The table below holds calculated values of lattice parameter a and density for 8 crystals of space group R3 that contain oxygen. All of them come from RPBE runs in SIESTA 5.4.2.

| crystal | a (Å) | density (g/cm³) |
|---|---|---|
| Al3InO6 | 5.0480 | 4.881 |
| Sc2AlGaO6 | 5.2122 | 4.346 |
| AlGaIn2O6 | 5.3634 | 6.004 |
| HfTiNi2O6 | 5.2494 | 6.538 |
| Sc2AlInO6 | 5.3338 | 4.646 |
| Sc3AlO6 | 5.2726 | 3.800 |
| HfNi2SnO6 | 5.3834 | 7.116 |
| YScO3 | 5.7260 | 4.254 |

Across these crystals, the density does not follow the lattice parameter a in any clear way. The mean density is 4.261 g/cm³ for the 4 crystals that contain scandium and 6.135 g/cm³ for all others.

The lattice parameter a barely separates HfTiNi2O6 (5.2494 Å) from Sc3AlO6 (5.2726 Å), while the density does: 6.538 g/cm³ against 3.800 g/cm³. The density peaks at 7.116 g/cm³ for HfNi2SnO6 and bottoms out at 3.800 g/cm³ for Sc3AlO6.

Compared with measurement, RPBE usually overestimates volumes slightly. The densities are then slightly too low.